### Calculated minimum direct gap, ionisation energy and electron affinity for films that contain gallium

For 9 films that contain gallium, the minimum direct gap, ionisation energy and electron affinity were calculated with PBE in VASP 6.6.1 and are given in the table. The crystal structures were relaxed with PBEsol before these calculations.

```
crystal              crystal structure                    film  minimum direct gap (eV)  ionisation energy (eV)  electron affinity (eV)
AgGaS2(110)                      I-42d                   4.0 Å                    2.721                     6.3                    3.79
Al2GaAs3(11-20)                   P3m1                   8.0 Å                    1.397                     5.2                    4.16
LaGaO3(100)                       Pnma                   5.5 Å                    2.881                     5.3                    2.54
GaInO3(100)                       C2/m                  19.1 Å                    1.864                     6.6                    4.81
GaAlAs2(11-20)                     R3m                  10.1 Å                    1.113                     5.1                    4.37
GaN(110)                   zinc blende                   8.0 Å                    1.674                     5.7                    4.19
Al5Ga3In2N10(11-20)                  –  8 Å, In at the surface                    1.437                     5.2                    3.81
GaIn2As3(100)                    I-4m2                   8.4 Å                    0.864                     4.8                    3.98
NbGaO4(010)                       Cmmm                   6.7 Å                    2.929                     7.2                    4.30
```

A minimum direct gap of 2.929 eV is calculated for NbGaO4(010), the largest value in the table. The smallest, 0.864 eV, belongs to GaIn2As3(100). Crystals with a higher ionisation energy tend to have a larger minimum direct gap as well. GaInO3(100) does not follow this tendency. Compared with LaGaO3(100), it has the higher ionisation energy (6.6 eV against 5.3 eV), but the smaller minimum direct gap (1.864 eV against 2.881 eV). The 3 crystals that contain arsenic have a mean minimum direct gap of 1.125 eV, the others one of 2.251 eV.